The table holds 10 crystals that contain osmium. It lists their volume per atom and degree of spin polarisation near the Fermi level. VASP 6.6.1 was used to compute these with PBE.

```json
[
  {"crystal": "K2OsI5Br", "structure": "I4mm", "volume per atom (Å³)": 39.611, "degree of spin polarisation (%)": 98.7},
  {"crystal": "Ba2ZnOsO6", "structure": "Fm-3m", "volume per atom (Å³)": 13.662, "degree of spin polarisation (%)": 94.0},
  {"crystal": "Ba2CaOsO6", "structure": "Fm-3m", "volume per atom (Å³)": 15.036, "degree of spin polarisation (%)": 84.2},
  {"crystal": "Fe3OsB4", "structure": "Pm", "volume per atom (Å³)": 8.595, "degree of spin polarisation (%)": 57.7},
  {"crystal": "Li2NbOsO6", "structure": "R3", "volume per atom (Å³)": 10.580, "degree of spin polarisation (%)": 43.8},
  {"crystal": "Ba2NaOsO6", "structure": "Fm-3m", "volume per atom (Å³)": 14.633, "degree of spin polarisation (%)": 42.5},
  {"crystal": "Ca2CuOsO6", "structure": "Fm-3m", "volume per atom (Å³)": 12.172, "degree of spin polarisation (%)": 37.7},
  {"crystal": "Ti2MnOs", "structure": "Heusler", "volume per atom (Å³)": 14.107, "degree of spin polarisation (%)": 34.4},
  {"crystal": "Li2TaOsO6", "structure": "R3", "volume per atom (Å³)": 10.594, "degree of spin polarisation (%)": 33.2},
  {"crystal": "Zr2Co3Os", "structure": "R-3m", "volume per atom (Å³)": 14.537, "degree of spin polarisation (%)": 10.1}
]
```

K2OsI5Br has the highest degree of spin polarisation near the Fermi level in the table, at 98.7 %. Zr2Co3Os has the lowest, at 10.1 %. Knowing the volume per atom does not help to predict the degree of spin polarisation near the Fermi level for these crystals. 3 crystals contain barium. Their mean degree of spin polarisation near the Fermi level is 73.6 %. The mean for the others is 45.1 %.